Ionisation energy, electron affinity and minimum direct gap for a set of films that contain arsenic

The table lists ionisation energy, electron affinity and minimum direct gap for 9 films that contain arsenic. All values were calculated with r2SCAN in VASP. The geometries used here come from an earlier relaxation with PBE.

| crystal | crystal structure | film | ionisation energy (eV) | electron affinity (eV) | minimum direct gap (eV) |
|---|---|---|---|---|---|
| AlGa4As5(11-20) | R3m | 6.1 Å | 5.3 | 4.752 | 0.84 |
| In5As2P3(11-20) | R3m | 4.3 Å | 5.5 | 3.495 | 2.02 |
| Ga5As3P2(11-20) | R3m | 4.0 Å | 5.6 | 3.648 | 2.17 |
| InAs(110) | zinc blende | 17.5 Å | 5.1 | 4.489 | 0.60 |
| TlAs(110) | zinc blende | 6.7 Å | 4.9 | 4.455 | 0.49 |
| In5As4P(100) | I-4m2 | 8.7 Å | 5.2 | 4.071 | 1.13 |
| Al3Ga2As5(100) | – | 8 Å, As at the surface | 5.5 | 4.022 | 1.47 |
| In2AsP(11-20) | R3m | 4.3 Å | 5.5 | 3.491 | 2.00 |
| AlIn4As3P2(11-20) | R3m | 4.2 Å | 5.6 | 3.527 | 2.15 |

A larger minimum direct gap mostly goes with a smaller electron affinity here. The trend is not followed by Ga5As3P2(11-20) and In2AsP(11-20). The minimum direct gap of Ga5As3P2(11-20) is larger (2.17 eV, against 2.00 eV for In2AsP(11-20)), while the electron affinity of Ga5As3P2(11-20), at 3.648 eV, is larger than the 3.491 eV of In2AsP(11-20). The mean electron affinity is 3.646 eV for the 5 crystals that contain phosphorus and 4.429 eV for all others.